# Crystals of space group R-3m and their calculated volume per atom and minimum optical phonon frequency

The table below lists the volume per atom and minimum optical phonon frequency of 11 crystals of space group R-3m, calculated with PET-OMAD-S in UPET.

```
crystal     volume per atom (Å³)  min. optical phonon at Γ (cm⁻¹)
PtRh                        14.2                              130
Ta2SiC                      13.7                              109
Hf2Nb3N5                    10.8                               85
Zr3Ta2C5                    11.9                               84
Pd                          14.6                               64
CaPb3Se2S2                  26.4                               37
SnC                         16.4                               36
SrPb3Se2S2                  27.5                               36
BaPb3Se2S2                  28.7                               31
Zn5Ga3                      15.6                               17
Ga4Cl7                      26.1                              −36
```

- Of all entries, PtRh shows the highest minimum optical phonon frequency, 130 cm⁻¹, and Ga4Cl7 the lowest, −36 cm⁻¹.
- For most of the crystals, a larger volume per atom goes together with a lower minimum optical phonon frequency.
- Not all crystals follow this pattern. The volume per atom is larger for CaPb3Se2S2 (26.4 Å³) than for Zn5Ga3 (15.6 Å³), whereas the minimum optical phonon frequency of CaPb3Se2S2 (37 cm⁻¹) is higher than that of Zn5Ga3 (17 cm⁻¹).
- Descending the group, the minimum optical phonon frequency declines steadily (CaPb3Se2S2 37 cm⁻¹, SrPb3Se2S2 36 cm⁻¹, BaPb3Se2S2 31 cm⁻¹).

Where a phonon frequency in the table is negative, it stands for an imaginary frequency. This implies that the structure is unstable in the form in which it was computed.